### A table of volume per atom and formation energy for crystals of space group I4/mmm

This table gathers calculated values of volume per atom and formation energy for 13 crystals of space group I4/mmm. The calculations used PBEsol and were run in VASP.

| crystal | volume per atom (Å³) | formation energy (eV/atom) |
|---|---|---|
| Ca2CuCl2O2 | 15.618 | -2.142 |
| Mg3Sn2O5 | 13.850 | -1.923 |
| MgGa2O4 | 10.564 | -1.449 |
| Ba2Bi | 43.529 | -0.828 |
| Al2CoIr | 12.463 | -0.780 |
| NdMn2Si2 | 15.679 | -0.567 |
| LaNi2Sn2 | 20.265 | -0.558 |
| Sn2Pb2SeS3 | 25.441 | -0.492 |
| TiTa2Mo2C5 | 10.443 | -0.449 |
| MgHg2 | 21.160 | -0.222 |
| W4N3 | 10.954 | -0.104 |
| Ag5Au4 | 16.759 | -0.050 |
| Al3Sn | 19.053 | 0.134 |

The formation energy ranges from -2.142 eV/atom for Ca2CuCl2O2 to 0.134 eV/atom for Al3Sn. We find no clear connection between the volume per atom and the formation energy in this set.